**Crystals of space group I4/mmm: density and volume per atom**

The table lists the density and volume per atom of 9 crystals of space group I4/mmm, which we calculate with LDA in SIESTA. The formula alone fixes the mean atomic mass, so the calculations do not affect it.

```
crystal,density (g/cm³),volume per atom (Å³),mean atomic mass (u)
Ru2MoSi6,6.657,12.93,52
Li2PtH2,7.609,9.21,42
TaCr2W2,15.389,14.08,131
Rb2Mg5Sn3,3.809,28.28,65
K2Mg5Sn3,3.405,27.11,56
Na2Mg5Sn3,3.547,24.51,52
SrLi2Nb2O7,4.868,11.35,33
SrCu2Ge2,6.847,17.46,72
Ti5AlI2,5.195,20.78,65
```

- Crystals with a higher density mostly have a smaller volume per atom.
- One exception involves SrCu2Ge2 and SrLi2Nb2O7. The density of SrCu2Ge2 is higher (6.847 g/cm³ against 4.868 g/cm³), but its volume per atom is larger (17.46 Å³ against 11.35 Å³).
- The heavier atoms of SrCu2Ge2 explain why it is denser than SrLi2Nb2O7 despite its larger volume per atom: the mean atomic mass is 72 u for SrCu2Ge2 and 33 u for SrLi2Nb2O7.
- Replacing the element by the next one down its group, as in Na2Mg5Sn3 24.51 Å³, K2Mg5Sn3 27.11 Å³, Rb2Mg5Sn3 28.28 Å³, increases the volume per atom each time.